Each row of the table is one of 8 point defects in crystals that contain nitrogen, and the columns give the maximum shift of a host atom, defect formation energy and outward shift of the neighbours. These values were obtained by calculation with PET-MAD-S 1.6 in UPET 0.3.1.

```
crystal     crystal structure                                              defect  max. shift of a host atom (Å)  defect formation energy (eV)  mean outward shift of neighbours (Å)
Zr2CN                  P4/mmm  Zr vacancy (next to 5 C and 1 N), cell of 47 atoms                           0.13                           7.3                                 0.082
ZrNbN2                  P-3m1                        Zr vacancy, cell of 31 atoms                           0.08                           3.5                                 0.068
HfTi2N3                  Immm           N vacancy (site 1 of 2), cell of 29 atoms                           0.03                           2.9                                 0.016
HfTaN2                   Amm2           N vacancy (site 2 of 2), cell of 35 atoms                           0.05                           2.7                                -0.014
Zr2HfTi2N5                 Cm          Ti vacancy (site 1 of 2), cell of 29 atoms                           0.14                           2.6                                 0.119
Al2InPN2                 P3m1    P-on-N antisite (next to 1 Al), cell of 24 atoms                           0.49                           2.1                                 0.487
WMoN2                    Pmm2  N vacancy (next to 2 Mo and 4 W), cell of 31 atoms                           0.05                           0.9                                 0.042
Ti3CN2                   Immm                   N-on-C antisite, cell of 30 atoms                           0.03                          -1.7                                 0.027
```

Sort the rows by outward shift of the neighbours and the maximum shift of a host atom mostly climbs along with it, so a larger outward shift of the neighbours usually means a larger maximum shift of a host atom. Not every pair follows this rule. The N-on-C antisite in Ti3CN2 has a larger outward shift of the neighbours than the N vacancy in HfTaN2 (0.027 Å against -0.014 Å), yet its maximum shift of a host atom is smaller: 0.03 Å against 0.05 Å. The defects here are neutral, and their energies are for atoms exchanged with the pure elements.